**Calculated mean nearest-neighbour distance and minimum direct gap for a set of films that contain nitrogen**

The mean nearest-neighbour distance and minimum direct gap of 8 films that contain nitrogen were determined by rev-vdW-DF2 calculations in CP2K and are presented below.

| crystal | crystal structure | film | mean nearest-neighbour distance (Å) | minimum direct gap (eV) |
|---|---|---|---|---|
| AlGaAsN(11-20) | P3m1 | 3.6 Å | 1.975 | 2.149 |
| YIn2N3(010) | Immm | 9.6 Å | 2.342 | 0.259 |
| YScInN3(010) | – | 7 Å, Y at the surface | 2.290 | 1.341 |
| Lu2YSc3In3N9(010) | – | 7 Å, Lu at the surface | 2.280 | 1.229 |
| Al5B5P2N8(11-20) | – | 7 Å, P at the surface | 1.654 | 1.845 |
| AlBN2(11-20) | – | 7 Å, N at the surface | 1.599 | 2.440 |
| Al5B5As2N8(11-20) | – | 7 Å, As at the surface | 1.667 | 1.581 |
| YSc2In2N5(110) | C2/m | 9.4 Å | 2.156 | 0.546 |

The minimum direct gap generally runs counter to the mean nearest-neighbour distance, being smaller in crystals whose mean nearest-neighbour distance is larger. A counterexample is given by YScInN3(010) and YSc2In2N5(110). With a mean nearest-neighbour distance of 2.290 Å, YScInN3(010) exceeds YSc2In2N5(110) (2.156 Å) in this respect, but its minimum direct gap, 1.341 eV, is larger than the 0.546 eV found for YSc2In2N5(110). Among the crystals considered, YIn2N3(010) has the largest mean nearest-neighbour distance (2.342 Å), while AlBN2(11-20) has the smallest (1.599 Å).